## Films with (001) faces that contain cobalt: surface energy and maximum atomic spin moment

The table lists surface energy and maximum atomic spin moment for 12 films with (001) faces that contain cobalt. All values were calculated with PBEsol in VASP.

```
crystal        crystal structure    film  surface energy (J/m²)  max. spin moment of an atom (μB)
Co2C(001)                   Pnnm   5.7 Å                    3.1                               1.0
FeCo2Se4(001)               C2/m   5.3 Å                    1.0                               1.4
CoNiRu(001)               P2_1/m  12.3 Å                    2.8                               1.6
CoCu(001)                   P2/m  22.3 Å                    2.0                               1.7
CoCu3(001)                  Cmcm   7.0 Å                    2.1                               1.7
Co2Rh(001)                  Immm  15.4 Å                    2.6                               1.8
Co6Ru(001)                  C2/m  16.4 Å                    3.1                               1.8
Co(001)                      fcc   8.7 Å                    2.9                               1.8
CoRh(001)                   C2/m  12.9 Å                    2.7                               1.9
FeCo5(001)                  P2/m  18.1 Å                    2.5                               2.5
CoO(001)               rock salt  16.7 Å                    0.6                               2.5
MnFe2Co2(001)               C2/m  13.3 Å                    2.9                               2.6
```

The maximum atomic spin moment is largest for MnFe2Co2(001) (2.6 μB) and smallest for Co2C(001) (1.0 μB). No clear link between the maximum atomic spin moment and the surface energy appears here. Split the table by whether the crystals contain iron. The 3 that do have a mean maximum atomic spin moment of 2.2 μB. The others have a mean of 1.8 μB.